Maximum shift of a host atom and density of states near the Fermi level in point defects in crystals that contain nickel, computed values

Each row is one of 10 point defects in crystals that contain nickel. The columns give the maximum shift of a host atom and density of states near the Fermi level. These are calculated values (PBEsol, VASP).

```
crystal     crystal structure                                                                                              defect  max. shift of a host atom (Å)  DOS within 0.4 eV of the Fermi level (states/eV per atom)
NaLaNi4Si2              P-6m2                                                                   Na interstitial, cell of 33 atoms                           0.43                                                      0.630
CoNiPtSi6                P3m1                                                                        Ni vacancy, cell of 35 atoms                           0.23                                                      0.251
NiAs                NiAs type                                                                        As vacancy, cell of 31 atoms                           0.13                                                      0.584
Al3NiCuPt                P4mm                                                                 Al-on-Ni antisite, cell of 24 atoms                           0.26                                                      0.268
CdNi3O4                 Pm-3m                                                                        Cd vacancy, cell of 31 atoms                           0.13                                                      0.941
Ti2Ni            antifluorite                                                                        Ti vacancy, cell of 23 atoms                           0.19                                                      1.540
Fe2Ni3Pt3               P-4m2  Ni-on-Fe antisite (next to 4 Ni and 8 Pt), −2% biaxial strain in the (001) plane, cell of 32 atoms                           0.01                                                      1.010
BaNi2P4                I4/mmm                                                                        Ba vacancy, cell of 27 atoms                           0.09                                                      0.431
CoNi3Si8               I4/mmm                                                   Si-on-Ni antisite (site 1 of 2), cell of 24 atoms                           0.10                                                      0.286
Ni2B                   I4/mcm                                                                  B-on-Ni antisite, cell of 24 atoms                           0.27                                                      0.515
```

In this table, density of states near the Fermi level and maximum shift of a host atom show no clear relation. Of all crystals in the table, the Na interstitial in NaLaNi4Si2 has the largest maximum shift of a host atom (0.43 Å). The Ni-on-Fe antisite in Fe2Ni3Pt3 has the smallest maximum shift of a host atom (0.01 Å).